# Calculated maximum gap near the Fermi level and maximum shift of a host atom of copper interstitials in crystals that contain oxygen

The table lists maximum gap near the Fermi level and maximum shift of a host atom for 11 copper interstitials in crystals that contain oxygen. All values were obtained from r2SCAN calculations in the unnamed plane-wave code.

| crystal | crystal structure | defect | max. gap near the Fermi level (eV) | max. shift of a host atom (Å) |
|---|---|---|---|---|
| K2O | antifluorite | Cu interstitial, cell of 49 atoms | 1.29 | 1.426 |
| La3SO3 | R-3 | Cu interstitial, cell of 29 atoms | 1.97 | 0.062 |
| LaOF | R-3m | Cu interstitial, cell of 25 atoms | 2.07 | 0.084 |
| SiO2 | P6_322 | Cu interstitial, cell of 37 atoms | 1.60 | 0.351 |
| LaYTa2O8 | C2 | Cu interstitial, cell of 25 atoms | 1.83 | 0.202 |
| K2CO3 | C2/c | Cu interstitial, cell of 37 atoms | 1.48 | 1.447 |
| NbVO5 | Cc | Cu interstitial, cell of 29 atoms | 0.64 | 0.212 |
| GaInO3 | Cm | Cu interstitial, cell of 31 atoms | 0.69 | 1.732 |
| CaMo2PbO8 | I-4 | Cu interstitial, cell of 25 atoms | 1.34 | 0.205 |
| SnSiO4 | C222_1 | Cu interstitial, cell of 25 atoms | 1.51 | 0.197 |
| MgCdSn2O6 | R3 | Cu interstitial, cell of 41 atoms | 0.87 | 0.315 |

In general, maximum gap near the Fermi level falls as maximum shift of a host atom rises in this set. Compared with the Cu interstitial in NbVO5, the Cu interstitial in K2CO3 has a larger maximum shift of a host atom (1.447 Å versus 0.212 Å) and yet a larger maximum gap near the Fermi level (1.48 eV versus 0.64 eV). Among the 3 crystals that contain lanthanum, the mean maximum gap near the Fermi level is 1.96 eV. For all others it is 1.18 eV.